The table below lists 7 crystals of space group R-3m with their net spin moment per atom and density of states near the Fermi level, all calculated with optB88-vdW in SIESTA 5.4.2. These runs start from structures that had already been relaxed with PBE.

| crystal | net moment per atom (μB) | DOS within 0.2 eV of the Fermi level (states/eV per atom) |
|---|---|---|
| La2Al3Fe | 0.4 | 0.9 |
| Sc2Al3Fe | 0.2 | 0.9 |
| FePd4 | 0.8 | 1.2 |
| Co2Cu3 | 0.6 | 0.9 |
| CoPt | 1.1 | 1.1 |
| CoCu | 0.8 | 1.0 |
| Y2Al3Fe | 0.3 | 0.9 |

There is a tendency for the net spin moment per atom to be larger where the density of states near the Fermi level is higher. FePd4 and CoPt go against this: the density of states near the Fermi level of FePd4 is higher (1.2 states/eV per atom against 1.1 states/eV per atom), yet its net spin moment per atom is smaller (0.8 μB against 1.1 μB).